**Calculated Young's modulus and bulk modulus of crystals with the rock-salt structure**

The table lists the Young's modulus and bulk modulus of 14 crystals with the rock-salt structure, calculated with rSCAN in GPAW 26.7.0.

```
crystal  Young's modulus (GPa)  bulk modulus (GPa)
RbI                      14.17               10.62
RbBr                     18.34               13.83
TlI                      16.98               16.13
TlBr                     17.55               19.67
TlCl                     18.40               22.74
BaTe                     45.11               30.16
BaSe                     57.92               38.56
PbTe                     65.42               41.85
BaS                      66.22               44.46
PbSe                     74.81               51.56
BaO                     100.65               75.92
InP                     109.28               85.04
InN                     274.08              186.62
AlN                     561.74              279.82
```

Of the crystals in the table, AlN has the highest Young's modulus (561.74 GPa) and RbI has the lowest Young's modulus (14.17 GPa). On the whole, the Young's modulus and the bulk modulus rise together: where the Young's modulus is higher, the bulk modulus is mostly higher too. Not every pair follows the tendency. RbBr has the higher Young's modulus (18.34 GPa, compared with 16.98 GPa for TlI), yet its bulk modulus is lower (13.83 GPa, compared with 16.13 GPa). The Young's modulus drops steadily down the group, as the series TlCl 18.40 GPa, TlBr 17.55 GPa, TlI 16.98 GPa shows.